# Worked example with crystals that contain aluminium: elastic constant C11, elastic constant C44, bulk modulus and volume per atom

In this example, VASP 6.6.1 and PBE were used to calculate the elastic constant C11, elastic constant C44, bulk modulus and volume per atom for 20 crystals that contain aluminium, and the results are collected in the table below.

| crystal | C11 (GPa) | C44 (GPa) | bulk modulus (GPa) | volume per atom (Å³) |
|---|---|---|---|---|
| ScAl2GaN4 (P4mm) | 457.7 | 205 | 213.0 | 9.674 |
| YAlO3 (cubic perovskite) | 368.7 | 147 | 201.4 | 10.237 |
| VAlFe2 (Heusler) | 408.8 | 136 | 219.3 | 11.582 |
| HfAl2PbO6 (P4/mmm) | 331.8 | 131 | 193.4 | 10.391 |
| AlGa2N3 (P-3m1) | 487.1 | 129 | 223.7 | 9.309 |
| Sc5AlN6 (P31m) | 229.8 | 128 | 160.0 | 13.034 |
| TiAl2Co2 (I4/mmm) | 218.7 | 125 | 140.9 | 13.408 |
| TiAlCo2 (P4/mmm) | 300.3 | 106 | 172.5 | 12.490 |
| AlCuWMo (F-43m) | 206.7 | 94 | 192.5 | 14.893 |
| Sc2AlInN4 (P3m1) | 226.1 | 57 | 143.7 | 13.937 |
| AlInP2 (P-4m2) | 130.2 | 49 | 70.7 | 23.423 |
| Al2TlP3 (I-4m2) | 130.6 | 49 | 69.7 | 23.049 |
| Li2AlIn (Heusler) | 44.0 | 47 | 37.3 | 17.492 |
| NbAl2Ni (I-4m2) | 181.2 | 47 | 140.6 | 14.832 |
| AlGa5As2P4 (P3m1) | 127.5 | 39 | 65.4 | 22.087 |
| TaAl (R-3m) | 255.5 | 31 | 150.1 | 17.350 |
| Al2GaIn2As5 (R3m) | 103.6 | 28 | 56.4 | 25.926 |
| AlIn4As3P2 (R3m) | 99.0 | 26 | 55.4 | 27.058 |
| AlInS3 (R-3) | 139.7 | 24 | 81.3 | 20.093 |
| Al2InSb3 (P3m1) | 83.1 | 22 | 45.0 | 32.205 |

Next, compare bulk modulus and elastic constant C11. In this table, a higher bulk modulus usually goes along with a higher elastic constant C11. Not every pair follows it. Compare AlCuWMo and TaAl: the bulk modulus of AlCuWMo is 192.5 GPa, that of TaAl is 150.1 GPa, but for the elastic constant C11 we find 206.7 GPa for AlCuWMo and 255.5 GPa for TaAl, so the elastic constant C11 of AlCuWMo is lower. A quick scan shows that the elastic constant C11 ranges from 44.0 GPa for Li2AlIn up to 487.1 GPa for AlGa2N3. Remember that densities calculated with PBE are usually slightly too low, because the volumes come out slightly larger than measured. Remember that some of these crystals exist only on paper, and calculations of this kind do not show whether all of them can be made.